### Density of states near the Fermi level and Fermi velocity: crystals that contain nitrogen

This table holds calculated density of states near the Fermi level and Fermi velocity for 9 crystals that contain nitrogen. The method is PBEsol, and the program is VASP.

| crystal | structure | DOS within 0.2 eV of the Fermi level (states/eV per atom) | mean Fermi velocity (×10⁵ m/s) |
|---|---|---|---|
| MoN | I4/mmm | 0.44 | 4.92 |
| WN | rock salt | 0.63 | 8.43 |
| WN | WC type | 0.49 | 7.26 |
| MgCuNF | P3m1 | 1.17 | 1.21 |
| TcN | NiAs type | 0.59 | 5.82 |
| AlPN2 | P-4m2 | 0.24 | 8.05 |
| Zr2CN | P-3m1 | 0.34 | 4.87 |
| Pb2IN | R-3m | 0.15 | 4.76 |
| AlBiN2 | P4/mmm | 0.19 | 7.48 |

Knowing the density of states near the Fermi level of a crystal in this table tells us little about its Fermi velocity.